### Mean nearest-neighbour distance, surface energy and work function of films that contain gold

Here are the mean nearest-neighbour distance, surface energy and work function of 12 films that contain gold, as obtained from PBEsol calculations with VASP 6.6.1.

| crystal | crystal structure | film | mean nearest-neighbour distance (Å) | surface energy (J/m²) | work function (eV) |
|---|---|---|---|---|---|
| InNiAuSn(11-20) | P3m1 | 4.1 Å | 2.5413 | 1.05 | 4.330 |
| AlAu2(001) | I4/mmm | 17.5 Å | 2.7156 | 1.47 | 4.955 |
| InAg2Au(11-20) | P3m1 | 7.5 Å | 2.7871 | 0.76 | 4.331 |
| AgAuSn(100) | I4mm | 9.2 Å | 2.8022 | 0.81 | 4.309 |
| AuPd(11-20) | WC type | 4.2 Å | 2.6714 | 1.66 | 5.154 |
| CdAu(11-20) | R-3m | 9.0 Å | 2.7880 | 0.85 | 4.171 |
| AgAu(11-20) | R-3m | 7.2 Å | 2.8010 | 1.20 | 4.724 |
| Cu2AuSn(001) | Cmcm | 8.8 Å | 2.6791 | 0.94 | 4.627 |
| AgAu2Sn(11-20) | P-6m2 | 8.4 Å | 2.7276 | 0.55 | 4.272 |
| Fe2CoAu(110) | Pmmm | 4.3 Å | 2.3989 | 1.82 | 4.871 |
| BeAu(001) | P2_13 | 9.3 Å | 2.3812 | 1.35 | 4.832 |
| Au3Pd2(100) | C2/m | 12.1 Å | 2.7523 | 1.57 | 5.139 |

There is a tendency for the work function to be larger where the surface energy is higher. Compare CdAu(11-20) with InAg2Au(11-20): at 0.85 J/m² against 0.76 J/m², the surface energy of CdAu(11-20) is higher, while its work function of 4.171 eV is smaller than the 4.331 eV of InAg2Au(11-20).